## Calculated band gaps of crystals of space group Pmn2_1

In the following table, 9 crystals of space group Pmn2_1 are compared by their band gaps, as calculated with WC in Quantum ESPRESSO. Before these calculations, all structures had been relaxed using PBEsol. Unlike the other columns, the mean atomic mass is derived from the formula rather than from the calculations.

```
crystal  band gap (eV)  mean atomic mass (u)
TaBiO4             2.3                 75.65
TaAsO4             2.1                 53.31
TaSbO4             2.1                 61.12
Zn2SeS             1.5                 60.45
GaInS2             1.3                 62.17
Zn2TeSe            0.8                 84.33
ZrPdSi2            0.0                 63.45
Pd2SiGe            0.0                 78.39
TiPdSi2            0.0                 52.61
```

Within this set, the mean atomic mass does not follow the band gap in any recognizable way. Separating the 3 crystals that contain palladium from the rest gives mean band gap values of 0.0 eV and 1.7 eV respectively.